## Formation energy and volume per atom of crystals that contain germanium

The values of formation energy and volume per atom below were calculated, not measured. They cover 10 crystals that contain germanium and were obtained with PBE in VASP. The formula of each crystal fixes its mean atomic mass. The calculations play no part in it.

\begin{tabular}{lrrrr}
\hline
crystal & structure & formation energy (eV/atom) & mean atomic mass (u) & volume per atom (Å³) \\
\hline
ErCoGe & Pnma & -0.68 & 100 & 17.13 \\
ErMnGe & Pnma & -0.53 & 98 & 18.87 \\
Hf3Ni4Ge4 & Immm & -0.66 & 96 & 14.96 \\
HfNbGe4 & F222 & -0.38 & 94 & 17.16 \\
Sm3NiGeS7 & P6\_3 & -1.70 & 67 & 21.26 \\
Ti3Fe2RuGe3 & Ima2 & -0.58 & 64 & 14.10 \\
Ni2SiGe & P2\_1 & -0.27 & 55 & 12.45 \\
MgZnGe2O6 & C2/c & -1.85 & 33 & 11.65 \\
RbNaGeF6 & P3m1 & -2.68 & 33 & 17.02 \\
GeSnC14 & Imm2 & 0.99 & 22 & 7.86 \\
\hline
\end{tabular}

Where the volume per atom is larger, the mean atomic mass is usually higher too. Sm3NiGeS7 and ErCoGe go against the tendency. The volume per atom is larger for Sm3NiGeS7, at 21.26 Å³ against 17.13 Å³. Its mean atomic mass is still lower, at 67 u against 100 u. With a volume per atom of 17.13 Å³, ErCoGe nearly matches RbNaGeF6 at 17.02 Å³. The mean atomic mass is 100 u for ErCoGe but 33 u for RbNaGeF6. Calculations of this kind do not show whether all of these crystals can be made. Some exist only on paper.